## Density and lattice parameter a for crystals of the NiAs type

For 9 crystals of the NiAs type, VASP calculations at the PBE+rVV10L level give the density and lattice parameter a shown below. The mean atomic mass is not a calculated result. It follows from the formula.

| crystal | density (g/cm³) | a (Å) | mean atomic mass (u) |
|---|---|---|---|
| BiSe | 8.7 | 3.8957 | 144 |
| InSe | 6.3 | 4.0309 | 97 |
| AgAu | 12.1 | 4.2009 | 152 |
| SbSe | 6.5 | 3.7829 | 100 |
| AuSn | 11.2 | 4.3769 | 158 |
| ZrN | 7.3 | 3.1862 | 53 |
| BN | 3.8 | 2.4963 | 12 |
| TaN | 15.1 | 2.9638 | 97 |
| PdSb | 9.1 | 4.1237 | 114 |

Crystals with a higher mean atomic mass mostly have a larger lattice parameter a as well. Compare SbSe with InSe. With 100 u, SbSe has the higher mean atomic mass (against 97 u), yet its lattice parameter a of 3.7829 Å is smaller than the 4.0309 Å of InSe. Mean lattice parameter a: 2.8821 Å for the 3 crystals that contain nitrogen, 4.0685 Å for the rest. Lattice parameter a ranges from 2.4963 Å for BN to 4.3769 Å for AuSn.